For 8 point defects in crystals that contain manganese, maximum atomic spin moment and maximum gap near the Fermi level were calculated with PBE+U, using SIESTA. Atomic positions and cells were first relaxed with PBEsol.

```
crystal	crystal structure	defect	max. spin moment of an atom (μB)	max. gap near the Fermi level (eV)
RbMnF3	cubic perovskite	Fe-doped, cell of 40 atoms	4.691	3.6
Cs2MnF6	Fm-3m	Cs vacancy, cell of 35 atoms	2.740	3.5
Ca3MnO4	C2/m	8.33% Sc, +0.5% biaxial strain in the (010) plane	4.537	2.4
MnNiF4	Cmmm	Mn vacancy, cell of 23 atoms	4.601	2.4
MnCr2O4	spinel	Mn vacancy (site 2 of 2), cell of 27 atoms	4.497	2.1
Li2MnSiO4	I-42m	Si-on-Mn antisite, cell of 32 atoms	4.684	1.6
Mn2ZnO4	I4_1/amd	Mn-on-Zn antisite, cell of 28 atoms	4.605	1.0
SrMnSbF	P4/nmm	Fe-doped, cell of 32 atoms	4.518	0.3
```

Fe-doped RbMnF3 has the largest maximum atomic spin moment in the table, 4.691 μB, and the Cs vacancy in Cs2MnF6 the smallest, 2.740 μB. In this table the maximum atomic spin moment and the maximum gap near the Fermi level show no clear relation. A similar maximum atomic spin moment need not mean a similar maximum gap near the Fermi level. Fe-doped RbMnF3 has 4.691 μB and 3.6 eV, the Si-on-Mn antisite in Li2MnSiO4 has 4.684 μB and 1.6 eV.